## Computed formation energy, volume per atom and net spin moment per atom outside the frozen 4f shells of selected crystals that contain dysprosium

Below are the formation energy, volume per atom and net spin moment per atom outside the frozen 4f shells of 14 crystals that contain dysprosium. They were calculated, not measured. The method was PBE+U, and the program was VASP. The column of mean atomic mass was not calculated. It is derived from each formula.

```
crystal,formation energy (eV/atom),mean atomic mass (u),volume per atom (Å³),"net moment per atom, without frozen 4f (μB)"
Eu2DyIn3Pb2 (Cmcm),-0.442,153.16,29.8,1.78
Gd2DyPt (Pnma),-0.658,168.02,28.5,3.80
Eu3Dy10Mg7Fe4 (R3m),0.065,103.10,26.6,0.78
Gd3Dy10Cu7Rh4 (R3m),-0.329,123.05,22.9,0.93
EuDyCuS3 (Pnma),-1.937,79.03,21.9,1.17
EuDy3Zn5Si6 (Cmc2_1),-0.447,75.66,19.8,0.00
EuDyOsB2 (Pnma),-0.105,105.26,19.4,0.00
BaDyFe4O7 (P2_1),-2.268,48.86,14.4,0.08
Gd2Dy2Ni13B4 (Cmmm),-0.366,68.85,13.5,0.67
Sr2Dy2V4O11 (Cmmm),-2.949,46.32,12.5,0.05
Dy2Cr2O7 (I4_1/a),-2.972,49.18,11.5,0.36
DyYFe2O6 (Pmc2_1),-2.896,45.91,11.5,0.00
Dy2Mn2O7 (Fd-3m),-2.904,49.72,11.4,0.55
LiDyCrO4 (Pmmn),-2.773,40.78,11.3,0.29
```

The mean atomic mass and the formation energy tend to rise together. This holds for most, though not necessarily all, entries. Compare Gd2DyPt with Eu3Dy10Mg7Fe4. Gd2DyPt has the higher mean atomic mass of the two, 168.02 u against 103.10 u. Its formation energy is still lower, -0.658 eV/atom against 0.065 eV/atom. This pair is an exception. A further exception involves Dy2Cr2O7 and LiDyCrO4. The mean atomic mass is 49.18 u for Dy2Cr2O7 and 40.78 u for LiDyCrO4. So Dy2Cr2O7 has the higher mean atomic mass. Its formation energy of -2.972 eV/atom is nevertheless lower than the -2.773 eV/atom of LiDyCrO4. The 6 crystals that contain oxygen have a mean formation energy of -2.794 eV/atom. The others have a mean of -0.527 eV/atom.